## Formation energy, net spin moment per atom, band gap on the k-point mesh and volume per atom across crystals that contain rhodium

The formation energy, net spin moment per atom, band gap on the k-point mesh and volume per atom below were calculated for 13 crystals that contain rhodium with PBE+U, using VASP. A gap below 0.1 eV counts as zero.

```
crystal    structure  formation energy (eV/atom)  net moment per atom (μB)  gap on the k-point mesh (eV)  volume per atom (Å³)
Ba3VRhO6        C2/c                       -2.57                       0.2                          1.76                  15.4
EuRh4B4     P4_2/nmc                       -0.44                       0.8                          0.00                  12.0
Co3RhO6           Pc                       -1.24                       0.6                          0.00                  10.1
BaFeRhO4        Pmmn                       -1.95                       0.0                          0.88                  14.5
Sr3FeRhO6       R-3c                       -2.44                       0.5                          1.50                  13.7
Gd2Rh9B6      P6/mmm                       -0.63                       0.8                          0.00                  13.8
Eu3Zn10Rh       Pmmm                       -0.22                       1.6                          0.00                  21.5
Ba3MnRhO6       C2/c                       -2.45                       0.0                          0.56                  15.6
Gd3Rh5B2      P4/mbm                       -0.69                       2.1                          0.00                  16.2
Na3V3RhO8       C2/m                       -2.15                       0.1                          0.15                  11.6
Gd2RhAs3        Pnma                       -0.98                       0.0                          0.00                  22.5
LiMnRhF6      P4_2nm                       -2.56                       0.6                          1.74                  12.3
CsFeRhF6        Imma                       -2.46                       0.4                          0.99                  16.9
```

Averaged over the 3 crystals that contain boron, the band gap on the k-point mesh is 0.00 eV. For the others it is 0.76 eV. A larger band gap on the k-point mesh tends to go with a lower formation energy. Not all crystals follow this. BaFeRhO4 has a larger band gap on the k-point mesh than Ba3MnRhO6 (0.88 eV against 0.56 eV) but a higher formation energy (-1.95 eV/atom against -2.45 eV/atom).